For 12 point defects in crystals that contain aluminium, the density of states near the Fermi level, change in volume per atom and distance to the site's neighbours were calculated with PBE using Quantum ESPRESSO. The results are given in the table.

```
crystal,crystal structure,defect,DOS within 0.4 eV of the Fermi level (states/eV per atom),change in volume (%),mean distance to neighbours (Å)
Hf2Al4C5,R-3m,25% In,0.130,5.8,2.2816
Al2CuAg,P-6m2,25% In,0.360,4.3,2.9445
AlCo2Ni,I4/mmm,20% Cd,1.137,3.1,2.6177
Al4RuMo,Cmmm,"In-doped, cell of 36 atoms",0.824,1.4,2.9376
Ti3Al2W3C4,P-3m1,11.1% Hf,0.383,0.9,2.2128
Zr2AlN,P6_3/mmc,12.5% O,0.396,-0.2,2.3021
Al4W,I4/m,"V-doped, cell of 25 atoms",0.496,-0.2,2.7758
HfNb3Al2C2,P3m1,25% Ga,0.360,-0.2,3.0217
AlRh,CsCl type,"Cu-doped, cell of 32 atoms",0.234,-0.3,2.6286
Al3CuPt,P-3m1,"Co-doped, cell of 30 atoms",0.291,-0.3,2.7315
Hf2Al3Pd,R-3m,"Co-doped, cell of 24 atoms",0.794,-1.4,2.5396
Ca3Hf3Al2C2,P-4m2,16.7% W,0.461,-2.8,2.1821
```

Within this table, the change in volume per atom cannot be inferred from the distance to the site's neighbours. The two show no clear trend. With 5.8 %, the change in volume per atom of Hf2Al4C5 with 25% In is the largest in the set. With −2.8 %, that of Ca3Hf3Al2C2 with 16.7% W is the smallest.